Crystals that contain aluminium compared by volume per atom and band gap

Here are 10 crystals that contain aluminium, with their volume per atom and band gap as calculated with revPBE+D3(BJ) using SIESTA.

```
crystal	volume per atom (Å³)	band gap (eV)
ZnAl2S4 (R3m)	18.82	0.30
Al2InAs3 (P3m1)	24.59	1.05
Al2AsP (P-4m2)	21.29	1.20
AlAs (zinc blende)	22.72	1.55
AlIn3O6 (R3)	11.88	1.57
AlP (zinc blende)	19.97	1.58
ZnAl2S4 (spinel)	17.71	2.56
Al3InO6 (R3)	9.52	3.55
Al2O3 (R-3c)	8.52	6.20
K2NaAlF6 (Fm-3m)	13.78	7.23
```

By and large, the larger the volume per atom, the smaller the band gap. Not every pair fits. With a volume per atom of 22.72 Å³, AlAs is ahead of ZnAl2S4 (R3m) at 18.82 Å³, but its band gap of 1.55 eV is larger than the 0.30 eV of ZnAl2S4 (R3m). The 3 crystals that contain oxygen have a mean volume per atom of 9.97 Å³, the others one of 19.84 Å³. Al2InAs3 tops the list for volume per atom with 24.59 Å³, while Al2O3 comes last with 8.52 Å³.

Band gaps calculated with revPBE+D3(BJ) usually come out smaller than measured ones.